**Crystals that contain sulfur: calculated elastic constant C11, mean nearest-neighbour distance and elastic constant C44**

For 10 crystals that contain sulfur, the table reports elastic constant C11, mean nearest-neighbour distance and elastic constant C44 as obtained from calculations with PET-OMat-S. These calculations were carried out in UPET 0.3.1. The mean atomic mass is not a calculated result. It follows directly from the chemical formula.

```json
[
  {"crystal": "WSO6 (P4/mmm)", "C11 (GPa)": 444.0, "mean atomic mass (u)": 39, "mean nearest-neighbour distance (Å)": 1.7844, "C44 (GPa)": 84},
  {"crystal": "ZnCuS2 (P3m1)", "C11 (GPa)": 104.8, "mean atomic mass (u)": 48, "mean nearest-neighbour distance (Å)": 2.2976, "C44 (GPa)": 18},
  {"crystal": "MgZn2SeS2 (P3m1)", "C11 (GPa)": 99.4, "mean atomic mass (u)": 50, "mean nearest-neighbour distance (Å)": 2.3906, "C44 (GPa)": 20},
  {"crystal": "RuS2 (Pa-3)", "C11 (GPa)": 390.2, "mean atomic mass (u)": 55, "mean nearest-neighbour distance (Å)": 2.2594, "C44 (GPa)": 86},
  {"crystal": "AlCo3SnS2 (R-3m)", "C11 (GPa)": 219.3, "mean atomic mass (u)": 55, "mean nearest-neighbour distance (Å)": 2.2808, "C44 (GPa)": 54},
  {"crystal": "CrCdS2 (R3m)", "C11 (GPa)": 76.0, "mean atomic mass (u)": 57, "mean nearest-neighbour distance (Å)": 2.4340, "C44 (GPa)": 7},
  {"crystal": "KGdRu2S6 (P4/mmm)", "C11 (GPa)": 113.0, "mean atomic mass (u)": 59, "mean nearest-neighbour distance (Å)": 2.4902, "C44 (GPa)": 20},
  {"crystal": "Mg5Hg2TeS6 (R3m)", "C11 (GPa)": 77.3, "mean atomic mass (u)": 60, "mean nearest-neighbour distance (Å)": 2.5136, "C44 (GPa)": 15},
  {"crystal": "Zn3Cd3TeSe3S2 (P31m)", "C11 (GPa)": 74.8, "mean atomic mass (u)": 80, "mean nearest-neighbour distance (Å)": 2.4946, "C44 (GPa)": 17},
  {"crystal": "Zn2HgTe2S (P3m1)", "C11 (GPa)": 64.2, "mean atomic mass (u)": 103, "mean nearest-neighbour distance (Å)": 2.5655, "C44 (GPa)": 16}
]
```

WSO6 shows the highest elastic constant C11 in the table, with 444.0 GPa. Zn2HgTe2S lies at the other end, with 64.2 GPa. Crystals with a higher elastic constant C11 tend to have a smaller mean nearest-neighbour distance. The trend does not hold for KGdRu2S6 relative to MgZn2SeS2. The elastic constant C11 is higher for KGdRu2S6 (113.0 GPa) than for MgZn2SeS2 (99.4 GPa). The mean nearest-neighbour distance of KGdRu2S6 (2.4902 Å) is nonetheless larger than that of MgZn2SeS2 (2.3906 Å).